## Elastic constant C33, mean nearest-neighbour distance and elastic constant C44 of crystals that contain carbon

For this exercise we take 13 crystals that contain carbon and tabulate their elastic constant C33, mean nearest-neighbour distance and elastic constant C44, values that were calculated with PBEsol using VASP.

| crystal | C33 (GPa) | mean nearest-neighbour distance (Å) | C44 (GPa) |
|---|---|---|---|
| WMoC (R3m) | 559.10 | 2.1093 | 116.87 |
| CaAl2C2 (P-3m1) | 244.62 | 2.1762 | 108.58 |
| MoSiC2 (P6_3mc) | 454.22 | 1.9251 | 75.44 |
| VInC2 (P6_3mc) | 232.71 | 1.9448 | 34.91 |
| Hf2TiCN2 (P3m1) | 479.79 | 2.1973 | 205.24 |
| Si2PbC3 (P3m1) | 406.52 | 1.9258 | 93.36 |
| HfSiC2 (P6_3mc) | 267.74 | 1.9448 | 29.91 |
| SiSnC2 (P6_3mc) | 416.86 | 1.9538 | 90.46 |
| CdCN2 (I-42d) | 151.22 | 1.4709 | 13.54 |
| Hf4CN2 (I4/mmm) | 402.39 | 2.2236 | 132.67 |
| NbSiC2 (P-4m2) | 317.98 | 1.9605 | 53.54 |
| TaGaC2 (P6_3mc) | 279.59 | 2.0257 | 40.30 |
| HfNb2CN2 (P-3m1) | 478.90 | 2.2003 | 220.47 |

Of all the crystals in the table, HfNb2CN2 has the highest elastic constant C44, 220.47 GPa, and CdCN2 the lowest, 13.54 GPa. Broadly speaking, the crystals with a higher elastic constant C44 are also those with a larger mean nearest-neighbour distance, though the link is a tendency rather than a rule. One exception is Si2PbC3 compared with TaGaC2. Its elastic constant C44 of 93.36 GPa exceeds the 40.30 GPa of TaGaC2, while its mean nearest-neighbour distance of 1.9258 Å is smaller than the 2.0257 Å of TaGaC2. If we split the table, the 4 crystals that contain hafnium come to a mean elastic constant C44 of 147.07 GPa, and the remaining ones to 69.67 GPa.